### Crystals that contain arsenic: mean nearest-neighbour distance and Debye temperature

For 15 crystals that contain arsenic, the following table gives the mean nearest-neighbour distance and Debye temperature as calculated with SevenNet-l3i5 in SevenNet. Unlike the other values, the mean atomic mass follows from the formula and requires no calculation.

| crystal | mean nearest-neighbour distance (Å) | elastic Debye temperature (K) | mean atomic mass (u) |
|---|---|---|---|
| Al3BiAs2O12 (C2) | 1.750 | 278 | 35.10 |
| Al4AsP3 (P-4m2) | 2.391 | 458 | 34.47 |
| Ga2AsP (I-42d) | 2.409 | 324 | 61.34 |
| Al3As2P (Imm2) | 2.412 | 382 | 43.63 |
| Al2Ga4As3P3 (P3m1) | 2.416 | 339 | 54.21 |
| ZnCdSi2As4 (I-4) | 2.439 | 252 | 66.71 |
| Ga4SbAsP2 (Pmm2) | 2.446 | 295 | 67.19 |
| AlInAsP (P3m1) | 2.467 | 318 | 61.92 |
| Ga5SbAs3P (R3m) | 2.468 | 277 | 72.61 |
| Ga4Sb2AsP (Pm) | 2.479 | 255 | 78.54 |
| Al3SbAs2 (P3m1) | 2.534 | 299 | 58.76 |
| Hf2MnAs2 (Cm) | 2.551 | 233 | 112.35 |
| Sc2AlGaAs4 (Amm2) | 2.552 | 150 | 60.79 |
| Ga2In4As5P (Cm) | 2.562 | 249 | 83.69 |
| K2Mg2SbAs (Imma) | 3.041 | 214 | 53.91 |

Al4AsP3 has the highest Debye temperature in the table, 458 K, and Sc2AlGaAs4 has the lowest, 150 K. In most cases, a crystal with a larger mean nearest-neighbour distance has a lower Debye temperature. Al3SbAs2 and ZnCdSi2As4 go against this tendency: Al3SbAs2 has the larger mean nearest-neighbour distance (2.534 Å against 2.439 Å), yet its Debye temperature is higher (299 K against 252 K).